Computed defect formation energy and maximum gap near the Fermi level for a set of point defects in crystals that contain arsenic

Listed below are 17 point defects in crystals that contain arsenic and their defect formation energy and maximum gap near the Fermi level, each computed in Quantum ESPRESSO with PBEsol.

```
crystal     crystal structure                                                                  defect  defect formation energy (eV)  max. gap near the Fermi level (eV)
Li6SbAsO8                  P2                              Li vacancy (site 3 of 6), cell of 31 atoms                          5.06                               3.086
AlAs                 wurtzite                                       As interstitial, cell of 37 atoms                          3.55                               0.614
Mg2AsI                   P3m1  I vacancy, −0.75% biaxial strain in the (0001) plane, cell of 35 atoms                          3.36                               1.129
Al5As4P                   I-4              As-on-Al antisite (next to 3 As and 1 P), cell of 30 atoms                          2.29                               0.727
B5SbAs4                   R3m                               B vacancy (site 3 of 5), cell of 29 atoms                          2.24                               0.203
Ga2AsP                    R3m                        Ga-on-P antisite (site 1 of 2), cell of 32 atoms                          2.11                               0.306
GaInAs2                   R3m                    As vacancy (next to 1 Ga and 3 In), cell of 27 atoms                          2.01                               0.419
GaIn3As2P2                 Pm                    As vacancy (next to 1 Ga and 3 In), cell of 31 atoms                          1.80                               0.461
Ga4SbAs2P                Pmm2                       Sb-on-As antisite (site 2 of 2), cell of 32 atoms                          0.52                               0.274
Al2AsP                  P-4m2                                      As-on-P antisite, cell of 32 atoms                          0.27                               1.132
Al4GaAs5                  I-4                                     Ga-on-Al antisite, cell of 30 atoms                          0.26                               1.339
Ga4As3P                 P-43m                                      As-on-P antisite, cell of 32 atoms                          0.15                               0.709
AlGa2AsP2                  Cm                                      P-on-As antisite, cell of 36 atoms                         -0.21                               1.387
AlGa2As2P               I-4m2                                     Al-on-Ga antisite, cell of 30 atoms                         -0.29                               1.344
AlGaAsP                  P3m1                                      P-on-As antisite, cell of 36 atoms                         -0.30                               1.043
Ga4In2AsP5                 Pm              Ga-on-In antisite (next to 2 As and 2 P), cell of 24 atoms                         -0.47                               0.795
Ga3SbAsP                 Imm2                                      P-on-Sb antisite, cell of 30 atoms                         -0.69                               0.336
```

The maximum gaps near the Fermi level range from 0.203 eV for the B vacancy in B5SbAs4 to 3.086 eV for the Li vacancy in Li6SbAsO8. No tendency linking the defect formation energy to the maximum gap near the Fermi level could be identified from these data.

Only neutral defects are treated, and atoms added or removed are exchanged with the pure elements.